Listed here are 12 crystals that contain iron together with their volume per atom, Debye temperature and density, as calculated in UPET at the PET-OMat-S level. No calculation is needed for the mean atomic mass, which is determined by the formula.

| crystal | volume per atom (Å³) | elastic Debye temperature (K) | mean atomic mass (u) | density (g/cm³) |
|---|---|---|---|---|
| Fe2Ni2PdIr3 (Pmm2) | 13.098 | 382.4 | 114.02 | 14.5 |
| Fe2CoPb (F-43m) | 14.159 | 277.9 | 94.46 | 11.1 |
| Fe3CoNi5Pt3 (Pmmm) | 12.070 | 421.9 | 92.10 | 12.7 |
| Fe2CoPt (P2/m) | 12.738 | 345.4 | 91.43 | 11.9 |
| Fe2Ni5Pt (Pmm2) | 11.724 | 430.1 | 75.03 | 10.6 |
| MnFe2Ni5Pd4 (Pmm2) | 12.791 | 395.7 | 73.81 | 9.6 |
| Fe3Ru (Cu3Au type) | 11.374 | 478.0 | 67.15 | 9.8 |
| MnFeNi2 (Imm2) | 11.032 | 476.4 | 57.04 | 8.6 |
| Fe4Co2SiGe (Pmn2_1) | 11.367 | 499.3 | 55.25 | 8.1 |
| CaFe4HgO8 (R3m) | 12.532 | 430.0 | 42.29 | 5.6 |
| FeCo3B4 (Pm) | 7.835 | 743.1 | 34.49 | 7.3 |
| CrFeN2 (P-4m2) | 9.920 | 437.6 | 33.96 | 5.7 |

In terms of Debye temperature, FeCo3B4 comes top with 743.1 K and Fe2CoPb bottom with 277.9 K. On the whole, the Debye temperature tends to be lower where the volume per atom is larger. Compare Fe3Ru and CrFeN2: the volume per atom is larger for Fe3Ru (11.374 Å³ as opposed to 9.920 Å³), yet the Debye temperature of Fe3Ru is higher, at 478.0 K against 437.6 K.